Band gap, ionisation energy and electron affinity of sheets that contain chlorine from calculation

For 15 sheets that contain chlorine, the table reports band gap, ionisation energy and electron affinity. All entries come from HSE06@PBE calculations run in GPAW 26.7.0. Before the calculations, each structure was relaxed with PBE+D3(BJ).

| crystal | form | band gap (eV) | ionisation energy (eV) | electron affinity (eV) |
|---|---|---|---|---|
| LiBiCl4 | 3 layers | 3.77 | 8.102 | 4.33 |
| In2NCl | single layer | 1.82 | 6.084 | 4.26 |
| AlCl3 | 2 layers | 6.82 | 8.828 | 2.00 |
| NaNbCl6 | 2 layers | 3.91 | 8.592 | 4.68 |
| AlClO | 2 layers | 7.33 | 8.893 | 1.57 |
| NbS2Cl2 | single layer | 2.52 | 5.969 | 3.44 |
| MgZnCl4 | 4 layers | 5.91 | 8.928 | 3.02 |
| CdBiClO2 | 2 layers | 4.07 | 7.931 | 3.86 |
| LuYCl6 | 3 layers | 6.38 | 9.189 | 2.81 |
| ZnCd2Cl6 | single layer | 5.37 | 8.870 | 3.50 |
| ZnCl2 | 4 layers | 5.78 | 8.873 | 3.09 |
| Re3Se4Cl | 2 layers | 1.75 | 6.657 | 4.90 |
| BeCl2 | 2 layers | 7.25 | 8.478 | 1.23 |
| AlAgCl4 | 4 layers | 4.51 | 7.670 | 3.16 |
| CaCl2 | parallel, Cl over a deeper Cl | 7.24 | 9.031 | 1.79 |

At 7.33 eV, the band gap of AlClO is the largest listed. Re3Se4Cl sits at the other end with 1.75 eV. Crystals with a larger band gap mostly have a smaller electron affinity, though there are exceptions. For NaNbCl6 (band gap 3.91 eV, electron affinity 4.68 eV) and In2NCl (band gap 1.82 eV, electron affinity 4.26 eV), the tendency fails: the larger band gap belongs to NaNbCl6, yet its electron affinity is larger. CdBiClO2 is another exception: its band gap is larger than that of NbS2Cl2 (4.07 eV vs. 2.52 eV), yet its electron affinity is larger (3.86 eV vs. 3.44 eV).